**Gap between filled and empty levels and outward shift of the neighbours of point defects in crystals that contain scandium**

The table lists 7 point defects in crystals that contain scandium. For each crystal it gives the gap between filled and empty levels and outward shift of the neighbours. All values were calculated with PBEsol in Quantum ESPRESSO.

```json
[
  {"crystal": "ScGaIn2O6", "crystal structure": "R3", "defect": "In-on-Ga antisite, cell of 40 atoms", "gap between filled and empty levels (eV)": 2.4, "mean outward shift of neighbours (Å)": 0.11},
  {"crystal": "ScAlBi2O6", "crystal structure": "R3", "defect": "Bi vacancy (site 2 of 2), cell of 29 atoms", "gap between filled and empty levels (eV)": 0.1, "mean outward shift of neighbours (Å)": 0.14},
  {"crystal": "YScAlInN4", "crystal structure": "P2/m", "defect": "Y-on-Sc antisite, cell of 32 atoms", "gap between filled and empty levels (eV)": 1.4, "mean outward shift of neighbours (Å)": 0.07},
  {"crystal": "Y2Sc3N5", "crystal structure": "C2/m", "defect": "Y-on-Sc antisite (site 2 of 2), cell of 30 atoms", "gap between filled and empty levels (eV)": 0.0, "mean outward shift of neighbours (Å)": 0.07},
  {"crystal": "Sc3AlN4", "crystal structure": "Pmmm", "defect": "N vacancy (site 3 of 3), +0.75% biaxial strain in the (100) plane, cell of 31 atoms", "gap between filled and empty levels (eV)": 0.0, "mean outward shift of neighbours (Å)": 0.06},
  {"crystal": "Sc3InN4", "crystal structure": "R-3m", "defect": "N vacancy (next to 3 In and 3 Sc), cell of 31 atoms", "gap between filled and empty levels (eV)": 0.0, "mean outward shift of neighbours (Å)": 0.03},
  {"crystal": "CuScO2", "crystal structure": "R-3m", "defect": "O vacancy, cell of 27 atoms", "gap between filled and empty levels (eV)": 1.6, "mean outward shift of neighbours (Å)": -0.32}
]
```

In this table, the gap between filled and empty levels and the outward shift of the neighbours show no clear relation.